**Crystals of space group Pm that contain tellurium: formation energy, band gap and density**

For 11 crystals of space group Pm that contain tellurium, the formation energy, band gap and density were calculated with PBEsol using the unnamed code, and the results are collected below. Keep in mind that the mean atomic mass comes straight from the formula, not from the calculations.

```
crystal      formation energy (eV/atom)  band gap (eV)  density (g/cm³)  mean atomic mass (u)
ScNi6TeC2S                        −0.16           0.00             6.63                  52.8
ScNi6Te2C2                        −0.06           0.00             7.14                  61.5
Li2YSbTe3Se                       −0.95           0.89             5.41                  85.8
Fe2Te3Se                          −0.28           0.00             8.23                  95.6
AlAgTe2                            0.01           0.00             6.01                  97.5
Zn3CdTe4                          −0.38           0.97             5.78                 102.4
Cd3Ni3Te4                         −0.13           0.00             7.69                 102.4
MgZnCd2Te4                        −0.48           1.05             5.30                 103.1
Ge5SnTe6                          −0.12           0.27             6.36                 104.0
MgCd2Te3                          −0.53           1.15             5.16                 105.3
Cd2Hg2TeSe3                       −0.35           0.00             6.88                 123.8
```

- The density ranges from 5.16 g/cm³ for MgCd2Te3 up to 8.23 g/cm³ for Fe2Te3Se.
- Crystals with a larger band gap mostly have a lower density.
- It does not hold for Zn3CdTe4 and Li2YSbTe3Se. Here the crystal with the larger band gap, Zn3CdTe4 (0.97 eV against 0.89 eV), is also the one whose density is higher (5.78 g/cm³ against 5.41 g/cm³).
- On average, the density comes to 7.15 g/cm³ for the 3 crystals that contain nickel and to 6.14 g/cm³ for the remaining ones.

Band gaps calculated with PBEsol are usually smaller than measured ones.